Computed volume per atom and formation energy of crystals of space group P6_3/mmc that contain nickel

This log entry collects the volume per atom and formation energy of 6 crystals of space group P6_3/mmc that contain nickel, calculated at the PBE level in VASP 6.6.1. For reference, the mean atomic mass is read off the formula rather than calculated.

```json
[
  {"crystal": "Er3Hf6NiMo4", "volume per atom (Å³)": 20.9, "formation energy (eV/atom)": -0.082, "mean atomic mass (u)": 144},
  {"crystal": "Ni2Rh3B4", "volume per atom (Å³)": 10.1, "formation energy (eV/atom)": -0.277, "mean atomic mass (u)": 52},
  {"crystal": "Hf4Fe5Ni3", "volume per atom (Å³)": 13.9, "formation energy (eV/atom)": -0.376, "mean atomic mass (u)": 97},
  {"crystal": "TaAlNi6", "volume per atom (Å³)": 11.8, "formation energy (eV/atom)": -0.424, "mean atomic mass (u)": 70},
  {"crystal": "NdNiP", "volume per atom (Å³)": 18.4, "formation energy (eV/atom)": -1.164, "mean atomic mass (u)": 78},
  {"crystal": "LuNiP", "volume per atom (Å³)": 16.0, "formation energy (eV/atom)": -1.219, "mean atomic mass (u)": 88}
]
```

Looking down the volume per atom column, the values run from 10.1 Å³ for Ni2Rh3B4 to 20.9 Å³ for Er3Hf6NiMo4. There is a general tendency for a higher mean atomic mass to come with a larger volume per atom. Not every pair follows the tendency. The mean atomic mass of Hf4Fe5Ni3 is higher than that of NdNiP (97 u versus 78 u), while its volume per atom of 13.9 Å³ is smaller than the 18.4 Å³ of NdNiP.